**Point defects in crystals that contain tellurium and their calculated distance to the site's neighbours and change in volume per atom**

Collected here are the distance to the site's neighbours and change in volume per atom of 18 point defects in crystals that contain tellurium. None of the values is taken from experiment, since each was obtained in an LDA calculation with GPAW.

| crystal | crystal structure | defect | mean distance to neighbours (Å) | change in volume (%) |
|---|---|---|---|---|
| Zn5TeSe4 | R3m | Bi-doped, cell of 30 atoms | 2.8579 | 3.307 |
| InSbTe2Se | R3m | 25% Bi | 2.9352 | 1.393 |
| Zn3CdHg2Te6 | P3m1 | Al-doped, cell of 36 atoms | 2.6843 | 1.103 |
| GaCuTeSe | I2_12_12_1 | Sb-doped, cell of 32 atoms | 2.5156 | 1.093 |
| TeSe5 | P1 | 20% Sb | 2.8043 | 0.889 |
| BiSbTe2Se | R3m | 12.5% I, +1.5% biaxial strain in the (0001) plane | 3.1667 | 0.473 |
| Ge5Te3S2 | Cm | 6.67% Al | 2.8456 | -0.479 |
| Mg2Zn3CdTe6 | P3m1 | 16.7% Sb | 2.6044 | -0.542 |
| Ga2TeSe | P6_3mc | S-doped, cell of 32 atoms | 2.3981 | -0.662 |
| W2Te2SeS | P3m1 | 25% Sb | 2.8034 | -0.682 |
| WMoTe2Se2 | P-6m2 | 25% Sb | 2.8097 | -1.015 |
| Mg2TeS | P3m1 | 25% Br | 2.7102 | -1.856 |
| ZnCdTe2 | P-4m2 | 25% Ag | 2.6715 | -1.877 |
| CdTe | wurtzite | 25% Mn, +1.6% biaxial strain in the (0001) plane | 2.7242 | -2.279 |
| Sb2TeSe2 | R-3m | 12.5% Mg | 2.8568 | -2.290 |
| ZnHg3Te4 | P-4m2 | 8.33% Cu | 2.5106 | -2.541 |
| InTe | I4/mmm | 25% P, +1% biaxial strain in the (001) plane | 2.9396 | -4.848 |
| Li2Te | antifluorite | 25% As | 2.5952 | -5.388 |

Sorting the crystals by change in volume per atom does not bring their distance to the site's neighbours into any recognizable order. The 3 crystals that contain antimony have a mean distance to the site's neighbours of 2.9862 Å, while the remaining crystals average 2.6983 Å. Of all the crystals listed, BiSbTe2Se with 12.5% I shows the largest distance to the site's neighbours (3.1667 Å) and S-doped Ga2TeSe the smallest (2.3981 Å).